For 12 crystals that contain germanium, the table gives the density, mean nearest-neighbour distance and formation energy as calculated with r2SCAN using VASP.

```
crystal,density (g/cm³),mean nearest-neighbour distance (Å),formation energy (eV/atom)
GeC7 (Cm),4.5,1.602,0.686
Si4GeC3 (P-4m2),3.7,1.964,0.037
Ge2Bi2Te5 (Cm),6.6,2.846,-0.101
WMoSi2Ge2 (Cmmm),9.4,2.621,-0.163
NiGe (P6/mmm),7.8,2.433,-0.184
Zn2GeSnAs4 (Aem2),5.4,2.450,-0.216
MoSiGe (Cmmm),7.7,2.619,-0.254
Ti2NbVGe8 (C222),7.3,2.600,-0.302
Pt4Si3Ge (Cmc2_1),12.6,2.428,-0.636
Pt6Si2Ge (Cmmm),15.1,2.476,-0.656
LiScGe (P6_3mc),4.0,2.607,-0.732
ZrNbGe2O6 (P4/mmm),5.3,2.162,-2.020
```

Of the crystals listed, GeC7 has the highest formation energy, at 0.686 eV/atom, and ZrNbGe2O6 the lowest, at -2.020 eV/atom. Sorting the table by formation energy leaves the density without a clear pattern.